### Results for crystals of three elements: mean nearest-neighbour distance and density

Calculations with optB88-vdW in CP2K 2026.2 give the mean nearest-neighbour distance and density listed below for 11 crystals of three elements. The mean atomic mass follows from the chemical formula alone and is not a result of the calculations.

\begin{tabular}{lrrrr}
\hline
crystal & structure & mean atomic mass (u) & mean nearest-neighbour distance (Å) & density (g/cm³) \\
\hline
Pb2SeS & P4/mmm & 131 & 3.0831 & 7.4 \\
ReTeS & F-43m & 115 & 2.5208 & 8.6 \\
Ba2PbO4 & I4/mmm & 78 & 2.3152 & 7.0 \\
WSnS4 & P-6m2 & 72 & 2.5308 & 5.8 \\
ZrSeS & P-3m1 & 67 & 2.6141 & 4.6 \\
Y3AlC & Pm-3m & 61 & 2.6401 & 4.4 \\
CsCdF3 & cubic perovskite & 60 & 2.4519 & 5.4 \\
HfTiS4 & P-3m1 & 59 & 2.4946 & 4.7 \\
Cd3Cl4F2 & I4/mmm & 57 & 2.3687 & 3.4 \\
ZrTiSi2 & Pmmn & 49 & 2.6299 & 4.8 \\
ZrTiO4 & P2\_12\_12 & 34 & 1.9655 & 4.9 \\
\hline
\end{tabular}

In most cases, the crystals with a higher mean atomic mass are also those with a higher density. The tendency does not hold for every pair. For Y3AlC, the mean atomic mass is higher than for ZrTiO4 (61 u and 34 u), but the density is lower (4.4 g/cm³ and 4.9 g/cm³). Y3AlC is less dense than ZrTiO4 despite its heavier atoms. Since density is the mean atomic mass over the volume per atom, this follows from the larger volume per atom of Y3AlC, 23.2 Å³ against 11.6 Å³. The density ranges from 3.4 g/cm³ for Cd3Cl4F2 to 8.6 g/cm³ for ReTeS.